Comparison of effective electron mass and band gap across crystals of space group P-4m2

This page collects the effective electron mass and band gap of 6 crystals of space group P-4m2, as calculated with r2SCAN in GPAW 26.7.0. For the structures, we used geometries relaxed with PBEsol.

```json
[
  {"crystal": "CsLiSnN2", "electron mass (mₑ)": 0.24, "band gap (eV)": 0.918},
  {"crystal": "KLiH2S2", "electron mass (mₑ)": 0.53, "band gap (eV)": 3.668},
  {"crystal": "ZnBeS2", "electron mass (mₑ)": 0.41, "band gap (eV)": 3.482},
  {"crystal": "Si5Sn3", "electron mass (mₑ)": 0.28, "band gap (eV)": 0.325},
  {"crystal": "ZrSnC2", "electron mass (mₑ)": 0.32, "band gap (eV)": 0.721},
  {"crystal": "Al4AsP3", "electron mass (mₑ)": 0.31, "band gap (eV)": 1.727}
]
```

A larger band gap tends to go with a larger effective electron mass, although not in every case. This does not hold for CsLiSnN2 and Si5Sn3. The band gap of CsLiSnN2 is larger (0.918 eV against 0.325 eV), but its effective electron mass of 0.24 mₑ is smaller than the 0.28 mₑ of Si5Sn3. Of the crystals in the table, 3 contain tin. Their mean band gap is 0.655 eV, while that of the others is 2.959 eV.